**A table of formation energy, band gap and density for crystals that contain sulfur**

In this example, VASP and PBE were used to calculate the formation energy, band gap and density for 6 crystals that contain sulfur, and the results are collected in the table below.

```
crystal     structure  formation energy (eV/atom)  band gap (eV)  density (g/cm³)
TaCu3Se3S         R3m                       -0.55          1.638            5.775
Cd5TeS4         I-4m2                       -0.58          0.431            4.863
Mg2Hg3SeS4        R3m                       -0.61          0.356            5.451
GaIn3Se2S4         P1                       -0.47          0.000            5.031
CdCuS2            R3m                       -0.32          0.000            4.611
Be3CdS4          P3m1                       -0.83          1.940            3.271
```

Among these crystals, CdCuS2 has the highest formation energy (-0.32 eV/atom). The lowest value, -0.83 eV/atom, is found for Be3CdS4. As a general pattern, the band gap tends to be smaller where the formation energy is higher. Some crystals may not follow it. Not every pair follows it. Compare TaCu3Se3S and Mg2Hg3SeS4: the formation energy of TaCu3Se3S is -0.55 eV/atom, that of Mg2Hg3SeS4 is -0.61 eV/atom, but for the band gap we find 1.638 eV for TaCu3Se3S and 0.356 eV for Mg2Hg3SeS4, so the band gap of TaCu3Se3S is larger.

These results do not tell us which of the crystals can be made. Some of them have only ever existed on paper.